**Calculated electron affinity and band gap of films with (11-20) faces**

The table below lists the electron affinity and band gap of 11 films with (11-20) faces, all calculated at the LAK level with VASP. The crystal structures had previously been relaxed with r2SCAN.

```
crystal,crystal structure,film,electron affinity (eV),band gap (eV)
Cs2PtC2(11-20),P-3m1,5.8 Å,0.4,0.622
MgBe2As2(11-20),P-3m1,7.5 Å,3.5,1.538
ZnHgTeSe(11-20),P3m1,6.5 Å,4.0,1.692
AlInSbP(11-20),P3m1,8.5 Å,3.6,1.768
RbAsF6(11-20),R-3,3.8 Å,2.8,6.952
AlSb(11-20),wurtzite,8.7 Å,3.6,1.663
ScGaN2(11-20),P3m1,5.0 Å,2.8,1.806
NaInSe2(11-20),R-3m,6.0 Å,3.4,1.548
GaInP2(11-20),P3m1,10.0 Å,3.7,1.962
HgCdTe2(11-20),P3m1,6.9 Å,3.8,1.660
Al3GaInP5(11-20),R3m,3.9 Å,3.5,2.653
```

One looks in vain here for a systematic link between the electron affinity and the band gap. Of the crystals in the table, ZnHgTeSe(11-20) has the largest electron affinity, at 4.0 eV, and Cs2PtC2(11-20) the smallest, at 0.4 eV.